# Calculated defect formation energy and density of states near the Fermi level of point defects in crystals that contain tungsten

The table below holds the defect formation energy and density of states near the Fermi level for 8 point defects in crystals that contain tungsten. All values are computed with r2SCAN+rVV10 in VASP 6.6.1.

| crystal | crystal structure | defect | defect formation energy (eV) | DOS within 0.4 eV of the Fermi level (states/eV per atom) |
|---|---|---|---|---|
| NbW3Se8 | P-6m2 | W vacancy (site 2 of 2), cell of 35 atoms | 5.071 | 0.44 |
| W2Mo2Te7Se | Pm | W vacancy (next to 1 Se, 5 Te and 2 W), cell of 23 atoms | 1.573 | 0.39 |
| Nb2WMoSe8 | Pmm2 | W interstitial, cell of 25 atoms | 2.017 | 0.38 |
| NbWMo2Se8 | P-6m2 | W-on-Se antisite (site 4 of 4), cell of 36 atoms | 5.788 | 0.35 |
| NbW2MoS8 | P-6m2 | S-on-W antisite, cell of 36 atoms | 6.390 | 0.28 |
| NbWSe4 | P-6m2 | Se vacancy (next to 3 Nb), cell of 23 atoms | 2.424 | 0.22 |
| TaWSe4 | P-6m2 | F interstitial, cell of 25 atoms | −1.372 | 0.20 |
| TaW2MoSe8 | Pmm2 | Se vacancy (site 3 of 4), cell of 23 atoms | 2.736 | 0.15 |

I find the highest defect formation energy for the S-on-W antisite in NbW2MoS8 (6.390 eV) and the lowest defect formation energy for the F interstitial in TaWSe4 (−1.372 eV). I could not find a clear link between the defect formation energy and the density of states near the Fermi level in these data.